This table covers 16 point defects in crystals that contain nickel. Its columns give the distance to the site's neighbours and change in volume per atom, computed with PET-OMat-S using UPET 0.3.1.

<table>
<tr><th>crystal</th><th>crystal structure</th><th>defect</th><th>mean distance to neighbours (Å)</th><th>change in volume (%)</th></tr>
<tr><td>ZrNi2</td><td>cubic Laves</td><td>25% Sc</td><td>2.9048</td><td>-0.46</td></tr>
<tr><td>Al2NiRu</td><td>P4mm</td><td>16.7% Sn</td><td>2.8654</td><td>4.70</td></tr>
<tr><td>FeNiPt2</td><td>P4/mmm</td><td>12.5% Cu</td><td>2.6984</td><td>-0.29</td></tr>
<tr><td>Fe2Ni3Pt3</td><td>P4mm</td><td>16.7% Au</td><td>2.6824</td><td>3.66</td></tr>
<tr><td>TiBeNi2</td><td>P4/mmm</td><td>25% W</td><td>2.6400</td><td>0.02</td></tr>
<tr><td>Co3Ni2Pt3</td><td>R3m</td><td>16.7% Cu</td><td>2.6267</td><td>-1.98</td></tr>
<tr><td>MnNiSb</td><td>half-Heusler</td><td>25% Cu</td><td>2.6190</td><td>2.68</td></tr>
<tr><td>Fe4Ni7Pt5</td><td>Cmm2</td><td>10% Ir</td><td>2.6031</td><td>-0.27</td></tr>
<tr><td>Al4Co3Ni2Ru3</td><td>P2/m</td><td>16.7% Pd</td><td>2.5512</td><td>1.76</td></tr>
<tr><td>Ti2MnNiO6</td><td>R3</td><td>Au-doped, cell of 40 atoms</td><td>2.5246</td><td>1.84</td></tr>
<tr><td>Co3Ni2Si10</td><td>R-3m</td><td>16.7% Au</td><td>2.5218</td><td>2.11</td></tr>
<tr><td>TiNiSi4</td><td>R-3m</td><td>Al-doped, cell of 24 atoms</td><td>2.5087</td><td>3.48</td></tr>
<tr><td>Co3Ni2Cu</td><td>P-3m1</td><td>16.7% Fe</td><td>2.5022</td><td>0.62</td></tr>
<tr><td>Co3NiSi8</td><td>Fmmm</td><td>Fe-doped, cell of 24 atoms</td><td>2.3102</td><td>0.23</td></tr>
<tr><td>NiO</td><td>rock salt</td><td>H-doped, cell of 32 atoms</td><td>2.1284</td><td>-0.61</td></tr>
<tr><td>Ni3S4</td><td>Fd-3m</td><td>8.33% Fe</td><td>2.1113</td><td>-0.47</td></tr>
</table>

Now compare the change in volume per atom with the distance to the site's neighbours. In this table there is no clear relation between them. Al2NiRu with 16.7% Sn has the largest change in volume per atom here, 4.70 %. Co3Ni2Pt3 with 16.7% Cu has the smallest, -1.98 %.